**Results for crystals that contain oxygen: band gap, effective hole mass and effective electron mass**

We calculate the band gap, effective hole mass and effective electron mass of 14 crystals that contain oxygen with BLYP, using SIESTA, and collect the results in the table below. The structures come from a prior relaxation with r2SCAN. The column for the mean atomic mass follows from each formula and needs no calculation. The protocol does not test whether every crystal here can be made. Some are known only from calculations.

```
crystal     structure  band gap (eV)  mean atomic mass (u)  hole mass (mₑ)  electron mass (mₑ)
MgZnCdO3       P2_1/m            1.2                 41.68           0.914               0.211
TiSiO4          P-3m1            3.3                 23.32           1.125               1.215
SiCO4           P-3m1            1.9                 17.35           1.291               0.456
Ca2HfO4          Pbam            3.9                 46.09           1.496               0.704
Ba2Bi2O5       P2_1/c            2.0                 85.85           1.499               0.580
HfSi2GeO8        P3m1            4.1                 36.27           1.721               0.729
HfSi2PbO8        Imm2            1.3                 47.49           1.771               0.285
ZrHfSi2O8        Imm2            3.0                 37.82           1.775               1.246
SiGeO4          P-3m1            3.7                 27.45           1.880               0.517
Ba3TiSn2O9     P4/mmm            1.2                 56.08           1.880               0.228
Ca2PbO4          Pbam            1.6                 50.19           1.901               0.387
Ca2GeO4          Pbam            2.9                 30.97           1.984               0.402
SnSiO4          P-3m1            1.6                 35.13           2.173               0.441
BaHfSi3O9       P-6c2            4.9                 38.86           2.857               0.624
```

Crystals with a larger effective electron mass mostly have a larger band gap as well. A comparison of ZrHfSi2O8 and BaHfSi3O9 runs against this tendency. ZrHfSi2O8 has the larger effective electron mass of the two (1.246 mₑ against 0.624 mₑ), while its band gap (3.0 eV) is smaller than that of BaHfSi3O9 (4.9 eV).

A further exception appears for TiSiO4 and Ca2HfO4. Although TiSiO4 has the larger effective electron mass, with 1.215 mₑ against 0.704 mₑ for Ca2HfO4, the calculation gives TiSiO4 a band gap of 3.3 eV, which is smaller than the 3.9 eV of Ca2HfO4. Grouping the 5 crystals that contain hafnium gives a mean band gap of 3.4 eV. Outside this group the mean is 2.2 eV.